### Calculated density of states near the Fermi level and work function of films that contain magnesium

For 10 films that contain magnesium, I calculated the density of states near the Fermi level and work function with LDA, using Quantum ESPRESSO 7.5. The values are collected below. Structural relaxation was carried out separately, with PBEsol, prior to these calculations.

| crystal | film | DOS within 0.2 eV of the Fermi level (states/eV per atom) | work function (eV) |
|---|---|---|---|
| La3Mg(111) | 9 Å, La at the surface | 1.3 | 3.3 |
| MgMn2InGe2(100) | 8 Å, In at the surface | 0.7 | 4.7 |
| LaMgPt2(111) | 9 Å, Pt at the surface | 0.7 | 4.3 |
| MgMnGe(100) | 8 Å, Mg at the surface | 0.7 | 4.5 |
| YMgTl(10-10) | 13 Å, Tl at the surface | 0.6 | 3.6 |
| Y3Mg3Tl2Au(10-10) | 13 Å, Au at the surface | 0.5 | 3.3 |
| Mg3Al4Tl2Cu3(001) | 11 Å, Tl at the surface | 0.5 | 4.3 |
| Mg2AuHg(0001) | 8 Å, Hg at the surface | 0.4 | 4.5 |
| Mg3Au(0001) | 8 Å, Mg at the surface | 0.4 | 3.5 |
| Mg2Al3B10(11-20) | 8 Å, Mg at the surface | 0.2 | 4.5 |

The work function does not follow the density of states near the Fermi level in any recognisable pattern here. At the upper end of the density of states near the Fermi level values is La3Mg(111) with 1.3 states/eV per atom. At the lower end is Mg2Al3B10(11-20) with 0.2 states/eV per atom.